**Calculated volume per atom and maximum zone-centre phonon frequency without LO shift for crystals that contain yttrium**

The table below lists the volume per atom and maximum zone-centre phonon frequency without LO shift of 19 crystals that contain yttrium, all calculated with PET-OMat-S in UPET 0.3.1.

\begin{tabular}{lrrr}
\hline
crystal & structure & volume per atom (Å³) & max. phonon at Γ, no LO shift (cm⁻¹) \\
\hline
Y2Pd2SiTe & R3m & 22.9 & 239 \\
Y2AlFeO6 & Fm-3m & 10.5 & 905 \\
Y2ScN3 & Immm & 13.7 & 513 \\
CsYZr2O6 & P4/mmm & 14.4 & 775 \\
YGa2N3 & P2\_1/m & 13.4 & 713 \\
YNbCS & R3m & 16.0 & 489 \\
YAl2Ga4AsN8 & I-4m2 & 12.7 & 688 \\
YC2 & I4/mmm & 14.0 & 1639 \\
YCd3 & Fm-3m & 23.3 & 147 \\
Y2CdPdSn4 & P4/mmm & 23.8 & 187 \\
YSc7N8 & P4/mmm & 12.0 & 616 \\
SrYMg4 & P6\_3mc & 28.2 & 279 \\
LaYTa2S8 & Cm & 23.9 & 437 \\
YScGaInN4 & P2/m & 12.5 & 607 \\
YMgGaSnN4 & Pm & 14.6 & 619 \\
YSc4N5 & C2/m & 12.2 & 601 \\
YAlB2N4 & Pm & 10.6 & 1191 \\
YRhRu2Si2 & Cmmm & 16.2 & 433 \\
Y2Sc6CN & Fm-3m & 20.6 & 291 \\
\hline
\end{tabular}

- Of all the crystals in the table, YC2 has the highest maximum zone-centre phonon frequency without LO shift at 1639 cm⁻¹, while YCd3 has the lowest at 147 cm⁻¹.
- Crystals with a higher maximum zone-centre phonon frequency without LO shift mostly have a smaller volume per atom, although the trend is not strict.
- CsYZr2O6 and YSc4N5 break the pattern: CsYZr2O6 has the higher maximum zone-centre phonon frequency without LO shift of the two (775 cm⁻¹ versus 601 cm⁻¹), and still its volume per atom (14.4 Å³) is larger than that of YSc4N5 (12.2 Å³).
- Likewise, YC2 has a higher maximum zone-centre phonon frequency without LO shift than YSc7N8, with 1639 cm⁻¹ against 616 cm⁻¹, and still its volume per atom of 14.0 Å³ is larger than the 12.0 Å³ found for YSc7N8.
- Although the maximum zone-centre phonon frequency without LO shift of LaYTa2S8 (437 cm⁻¹) is almost equal to that of YRhRu2Si2 (433 cm⁻¹), the two crystals differ markedly in volume per atom: 23.9 Å³ against 16.2 Å³.
- If we separate out the 3 crystals that contain aluminium, their mean maximum zone-centre phonon frequency without LO shift is 928 cm⁻¹, against 537 cm⁻¹ for the remainder of the table.

The calculations cannot confirm that all of these crystals can be produced, and some of them have so far existed only on paper.